The table lists the density and volume per atom of 7 crystals that contain tin, calculated with PBE+SOC in the unnamed code. The column of mean atomic mass is derived from the formula and is not a result of the calculations.

```
crystal                     density (g/cm³)  volume per atom (Å³)  mean atomic mass (u)
SnO2 (P4_2/mnm)                       6.634                12.575                    50
TiSn3O8 (I-42m)                       6.417                11.472                    44
RbSnIBr2 (P4/mmm)                     3.770                43.244                    98
CsSnF3 (cubic perovskite)             4.619                22.189                    62
CsSnCl3 (cubic perovskite)            3.313                35.888                    72
In2Sn2O7 (Fd-3m)                      6.896                12.675                    53
GeSn3C2 (P3m1)                        6.139                20.411                    75
```

A higher density generally goes with a smaller volume per atom. An exception: In2Sn2O7, with a higher density than TiSn3O8 (6.896 g/cm³ against 6.417 g/cm³), has a volume per atom of 12.675 Å³, which is larger than the 11.472 Å³ of TiSn3O8. The higher density of In2Sn2O7 comes from its heavier atoms (53 u on average, against 44 u for TiSn3O8). Its volume per atom is larger, but density is mean atomic mass divided by volume per atom, and here the mass ratio is the greater. Of the crystals in the table, 3 contain oxygen. Their mean density is 6.649 g/cm³, against 4.460 g/cm³ for the remaining ones. The density ranges from 3.313 g/cm³ for CsSnCl3 to 6.896 g/cm³ for In2Sn2O7.